# Computed work function, layer spacing, energy above the bulk and mean nearest-neighbour distance across sheets that contain germanium

Using rev-vdW-DF2 in VASP 6.6.1, the work function, layer spacing, energy above the bulk and mean nearest-neighbour distance were calculated for 6 sheets that contain germanium, and the results are tabulated below.

| crystal | form | work function (eV) | layer spacing (Å) | energy above the bulk (J/m²) | mean nearest-neighbour distance (Å) |
|---|---|---|---|---|---|
| SiGe2 | 4 layers | 4.67 | 5.3107 | 0.8 | 2.7115 |
| ZnGeSb2 | 2 layers | 4.63 | 5.4660 | 0.6 | 2.7805 |
| GeSe2 | 4 layers | 5.77 | 6.0990 | 0.3 | 2.5873 |
| VGe2As | 2 layers | 4.69 | 6.6825 | 0.7 | 2.5008 |
| Ga2GePbTe2 | 2 layers | 4.63 | 11.8773 | 0.3 | 2.6256 |
| Al2Ge2S5 | 2 layers | 5.54 | 15.1370 | 0.3 | 2.5160 |

Where the work function is larger, the mean nearest-neighbour distance is mostly smaller. GeSe2 and VGe2As run against this: GeSe2 has the larger work function (5.77 eV against 4.69 eV), yet its mean nearest-neighbour distance is larger, 2.5873 Å against 2.5008 Å.